**The formation energy and volume per atom of crystals that contain niobium**

For a first look at crystals that contain niobium, the table shows the formation energy and volume per atom of 19 of them, as calculated with PBEsol in Quantum ESPRESSO. The mean atomic mass is worked out from the formula, not from the calculations.

| crystal | formation energy (eV/atom) | volume per atom (Å³) | mean atomic mass (u) |
|---|---|---|---|
| HfNb (CsCl type) | 0.1271 | 19.162 | 136 |
| Nb3Pb (Pm-3n) | 0.0595 | 18.629 | 121 |
| Nb3Mo (Cmcm) | −0.0605 | 16.796 | 94 |
| Hf4NbN5 (I4/mmm) | −1.8139 | 11.205 | 88 |
| Nb6AlGa (Pm-3) | −0.2017 | 16.875 | 82 |
| Nb2Cu3Ag (P3m1) | 0.2076 | 14.539 | 81 |
| Ta2Nb5P7 (C2/m) | −0.6918 | 15.880 | 75 |
| TaNb2N3 (Cm) | −1.3700 | 10.637 | 68 |
| HfNb2MoN4 (Pmm2) | −1.2953 | 10.480 | 65 |
| HfNb3CN3 (Pm-3m) | −1.2617 | 10.831 | 64 |
| TiNbCo4 (F-43m) | −0.2457 | 11.952 | 63 |
| Nb2AlCoS2 (Pm) | −0.7365 | 14.793 | 56 |
| HfNbO4 (P-4m2) | −3.0014 | 10.570 | 56 |
| Nb3MoN4 (P-6m2) | −1.0957 | 10.265 | 54 |
| NbSi2Ge2C (P3m1) | 0.2143 | 15.406 | 51 |
| NbCrN2 (R-3m) | −0.8687 | 9.434 | 43 |
| TiNbSi4 (Pmma) | −0.5876 | 14.290 | 42 |
| Na2TaNbO6 (Pmm2) | −2.6285 | 12.263 | 42 |
| NbBO4 (I4_1/amd) | −2.6952 | 8.833 | 28 |

There is a tendency here: a larger volume per atom usually goes along with a higher formation energy. Na2TaNbO6 and NbCrN2 go against this. With 12.263 Å³, Na2TaNbO6 has the larger volume per atom (for NbCrN2 it is 9.434 Å³), but the formation energy of Na2TaNbO6, −2.6285 eV/atom, is lower than that of NbCrN2, −0.8687 eV/atom. Hf4NbN5 and Nb3MoN4 are another exception: Hf4NbN5 has the larger volume per atom (11.205 Å³ against 10.265 Å³), yet its formation energy is lower than that of Nb3MoN4 (−1.8139 eV/atom against −1.0957 eV/atom).